## Crystals of space group R3m: formation energy and density

The table below gives calculated formation energy and density for 11 crystals of space group R3m, obtained with PBE as implemented in VASP 6.6.1. Please note that the mean atomic mass is fixed by the formula alone and is not one of the calculated quantities. Volumes from PBE tend to be slightly too large, which makes the densities slightly too low.

| crystal | formation energy (eV/atom) | density (g/cm³) | mean atomic mass (u) |
|---|---|---|---|
| Ga4In3As7 | -0.27 | 5.180 | 82.0 |
| Al3Ga4P7 | -0.51 | 3.280 | 41.2 |
| Hg4SnTeSe4 | -0.12 | 8.709 | 136.5 |
| In4SbAsP2 | -0.17 | 5.028 | 89.7 |
| Mn4Te2SeS | -0.21 | 4.371 | 73.2 |
| NbAu3Se3S | -0.37 | 7.046 | 119.1 |
| SiGe2Pb | 0.24 | 5.797 | 95.1 |
| Ge4Pb7C3 | 0.90 | 7.787 | 126.9 |
| HfTi2Cr2N5 | -1.21 | 7.669 | 44.8 |
| Zn2CdCu2O5 | -0.88 | 5.786 | 45.0 |
| Ga2In5Sb7 | -0.12 | 5.356 | 111.8 |

In most cases, the entries with a higher mean atomic mass are also those with a higher formation energy. The trend does not hold for NbAu3Se3S and In4SbAsP2. Although NbAu3Se3S has the higher mean atomic mass of the two (119.1 u versus 89.7 u), its formation energy of -0.37 eV/atom is lower than that of In4SbAsP2 (-0.17 eV/atom). At 0.90 eV/atom, the formation energy of Ge4Pb7C3 is the highest in the table, whereas that of HfTi2Cr2N5, at -1.21 eV/atom, is the lowest.